Computed electron affinity, band gap and ionisation energy for a set of sheets that contain sulfur

The table lists the electron affinity, band gap and ionisation energy of 11 sheets that contain sulfur, calculated with r2SCAN+rVV10 in VASP. The geometries were taken from a prior relaxation with r2SCAN+D3(BJ).

| crystal | form | electron affinity (eV) | band gap (eV) | ionisation energy (eV) |
|---|---|---|---|---|
| PtSeS | 2 layers | 5.11 | 1.2 | 6.268 |
| ZrHfS4 | 3 layers | 5.29 | 1.5 | 6.736 |
| InS | 3 layers | 4.60 | 1.6 | 6.237 |
| Nb2SeS3Br4 | single layer | 4.18 | 1.7 | 5.856 |
| Pt2SnS6 | 2 layers | 4.87 | 1.5 | 6.395 |
| GaS | single layer | 3.45 | 3.0 | 6.447 |
| ZrHfSe3S | single layer | 5.20 | 0.9 | 6.062 |
| In2SeS | single layer | 4.27 | 2.2 | 6.423 |
| WS2 | 4 layers | 4.05 | 1.3 | 5.314 |
| Hf2Sn2Se5S3 | single layer | 5.15 | 1.2 | 6.359 |
| Ga2SeS | single layer | 3.54 | 2.7 | 6.210 |

Of the crystals listed, ZrHfS4 has the largest electron affinity (5.29 eV) and GaS the smallest (3.45 eV). A larger electron affinity mostly goes with a smaller band gap in these crystals.

The trend does not hold for ZrHfS4 relative to PtSeS: electron affinity 5.29 eV against 5.11 eV, band gap 1.5 eV against 1.2 eV. The crystal with the larger electron affinity thus has the larger band gap. The tendency also fails for InS relative to WS2. With a larger electron affinity (4.60 eV against 4.05 eV), InS has a band gap of 1.6 eV, which is larger than the 1.3 eV of WS2. For the 3 members that contain hafnium, the mean electron affinity is 5.21 eV. For all other members it is 4.26 eV.